### Longitudinal speed of sound, Debye temperature and density of crystals of space group Cmmm that contain oxygen

I calculated the longitudinal speed of sound, Debye temperature and density of 6 crystals of space group Cmmm that contain oxygen with r2SCAN, running VASP, and set out the values in the table below.

```
crystal    longitudinal speed of sound (km/s)  elastic Debye temperature (K)  density (g/cm³)
GeSn3O8                                  7.41                         593.19             6.77
HfSnO4                                   6.66                         517.90             8.15
Si2GeSnO8                                9.25                         838.32             5.64
Si3SnO8                                  9.93                         928.11             5.20
Zr3GeO8                                  8.18                         643.15             5.48
SiGeO4                                   9.95                         946.10             5.33
```

Of the crystals in the table, HfSnO4 has the highest density, 8.15 g/cm³, and Si3SnO8 the lowest, 5.20 g/cm³. On the whole, crystals with a higher density have a lower longitudinal speed of sound, although there are exceptions. A counterexample: Si2GeSnO8 (density 5.64 g/cm³, longitudinal speed of sound 9.25 km/s) and Zr3GeO8 (density 5.48 g/cm³, longitudinal speed of sound 8.18 km/s). The density of Si2GeSnO8 is higher, yet its longitudinal speed of sound is higher. The mean density is 5.39 g/cm³ for the 3 crystals that contain silicon and 6.80 g/cm³ for all the others.